For 14 crystals of space group Pm, we calculated the formation energy, density and mean nearest-neighbour distance with PET-OMat-S+D3(BJ), using UPET, and collect the results here. Mean atomic masses come from the chemical formulas, not from the calculations.

```
crystal         mean atomic mass (u)  formation energy (eV/atom)  density (g/cm³)  mean nearest-neighbour distance (Å)
W3MoTe4Se4                     122.8                      −0.341              9.1                               2.5951
HfPtSe2S2                       99.3                      −0.897              7.8                               2.4828
Mo4Te3Se5                       96.8                      −0.518              7.4                               2.5744
Bi3As5Te6                      126.2                      −0.035              7.4                               2.7993
BiSbTe2Se                      133.0                      −0.227              7.1                               2.9613
Bi4Sb3AsTe6Se6                 125.8                      −0.252              7.1                               2.9322
AlIn3AsN3                       61.0                      −0.230              6.0                               2.0993
In8Se5S3                        88.1                      −0.529              5.2                               2.5938
Al2Ga2In2Sb5As                  92.2                      −0.067              5.1                               2.6300
In2SeS                          85.2                      −0.544              5.1                               2.5708
AlIn3SbAsP2                     78.8                      −0.148              4.8                               2.5311
B3As3N8                         26.4                       0.059              4.5                               1.6472
Al2In2AsP3                      56.4                      −0.325              4.0                               2.4356
Si5GeN8                         23.2                      −1.087              3.6                               1.7400
```

The largest mean nearest-neighbour distance in the table belongs to BiSbTe2Se (2.9613 Å), the smallest to B3As3N8 (1.6472 Å). Looking across the table, mean nearest-neighbour distance and mean atomic mass mostly move together, a larger mean nearest-neighbour distance usually meaning a higher mean atomic mass. Despite a mean nearest-neighbour distance of 2.5938 Å, larger than the 2.4828 Å of HfPtSe2S2, In8Se5S3 has a mean atomic mass of 88.1 u, which is lower than the 99.3 u of HfPtSe2S2.